Values of mean nearest-neighbour distance and surface energy in films with (110) faces that contain palladium

For 8 films with (110) faces that contain palladium, the table reports the mean nearest-neighbour distance and surface energy as calculated with PET-OMat-S in UPET.

<table>
<tr><th>crystal</th><th>crystal structure</th><th>film</th><th>mean nearest-neighbour distance (Å)</th><th>surface energy (J/m²)</th></tr>
<tr><td>FeCo2Pd(110)</td><td>P4mm</td><td>3.7 Å</td><td>2.4086</td><td>2.033</td></tr>
<tr><td>MnFeNiPd(110)</td><td>Pmm2</td><td>8.5 Å</td><td>2.4849</td><td>1.599</td></tr>
<tr><td>NiPdSi(110)</td><td>half-Heusler</td><td>7.8 Å</td><td>2.3493</td><td>1.322</td></tr>
<tr><td>PdPtSi(110)</td><td>half-Heusler</td><td>4.1 Å</td><td>2.4167</td><td>1.264</td></tr>
<tr><td>YNbPd(110)</td><td>I4mm</td><td>11.4 Å</td><td>2.8048</td><td>1.153</td></tr>
<tr><td>AlPd(110)</td><td>CsCl type</td><td>8.6 Å</td><td>2.6053</td><td>1.073</td></tr>
<tr><td>NiAg2Pd(110)</td><td>Pmmm</td><td>4.6 Å</td><td>2.6217</td><td>1.038</td></tr>
<tr><td>PdSn4(110)</td><td>Ccce</td><td>8.4 Å</td><td>2.7264</td><td>0.455</td></tr>
</table>

Crystals with a larger mean nearest-neighbour distance tend to have a lower surface energy, though not in every case. One exception involves YNbPd(110) and NiAg2Pd(110). The mean nearest-neighbour distance of YNbPd(110) (2.8048 Å) exceeds that of NiAg2Pd(110) (2.6217 Å), while its surface energy (1.153 J/m²) is higher than that of NiAg2Pd(110) (1.038 J/m²). FeCo2Pd(110) and PdPtSi(110) have nearly the same mean nearest-neighbour distance (2.4086 Å and 2.4167 Å) but clearly different surface energies (2.033 J/m² and 1.264 J/m²). FeCo2Pd(110) shows the highest surface energy in the table, at 2.033 J/m², while PdSn4(110) shows the lowest surface energy, at 0.455 J/m².